Crystals of space group Pm compared by band gap, volume per atom and density

Below are 11 crystals of space group Pm. Their band gap, volume per atom and density were calculated using r2SCAN+rVV10 as implemented in the unnamed plane-wave code. The mean atomic mass follows from the formula alone and needs no calculation.

```
crystal       mean atomic mass (u)  band gap (eV)  volume per atom (Å³)  density (g/cm³)
Co3Mo3Si2Sn2                 75.82           0.00                 15.08             8.35
Bi3SbTe3Se3                 136.84           0.71                 31.41             7.23
NiPdSiGe                     66.46           0.00                 13.89             7.95
Pb3C                        158.40           0.00                 28.56             9.21
Pt2SeSO2                     88.86           0.59                 14.63            10.09
WMoSeS3                      75.82           0.97                 18.73             6.72
Ge3SnTe2Se2                  93.72           0.61                 26.98             5.77
WMoO6                        46.97           1.89                 12.28             6.35
ReMo3O12                     41.63           0.00                 12.14             5.69
Al4Ni3Pt                     59.89           0.00                 12.57             7.91
In4Ag3Sb                    113.08           0.00                 23.32             8.05
```

In most cases a crystal with a larger volume per atom also has a higher mean atomic mass. One exception is WMoSeS3, whose volume per atom of 18.73 Å³ is larger than the 14.63 Å³ of Pt2SeSO2, whilst its mean atomic mass, 75.82 u, is lower than 88.86 u. The largest volume per atom belongs to Bi3SbTe3Se3 (31.41 Å³), the smallest volume per atom to ReMo3O12 (12.14 Å³).